Crystals that contain silicon: band gaps

The band gaps given here for 10 crystals that contain silicon were obtained by calculation, using PW91 as implemented in Quantum ESPRESSO. The calculations use structures that had first been relaxed with PBE. The mean atomic mass in the table is not a result of the calculations. It follows directly from the chemical formula.

```
crystal	structure	band gap (eV)	mean atomic mass (u)
Si3Ge4Sn	P-43m	0.176	61.69
Hf2SiGe3N8	Pm	1.833	51.07
SiC	zinc blende	1.416	20.05
SiSn3	P-4m2	0.000	96.05
InSi	rock salt	0.000	71.45
Si4GeC3	P-43m	0.000	27.63
InSi	CsCl type	0.000	71.45
SiGe2Sn	P-4m2	0.000	73.01
MgZnSi2N4	Pc	3.388	25.24
ZrHfSi2O8	I-4	4.277	37.82
```

For the 3 crystals in the table that contain tin, the band gap averages 0.059 eV, while the remaining crystals average 1.559 eV. Crystals with a higher mean atomic mass mostly have a smaller band gap, though not in every case. Compare Si3Ge4Sn with Si4GeC3. Although Si3Ge4Sn has the higher mean atomic mass (61.69 u, against 27.63 u for Si4GeC3), its band gap of 0.176 eV is larger than the 0.000 eV of Si4GeC3. As a rule, PW91 gives band gaps that lie below the measured ones.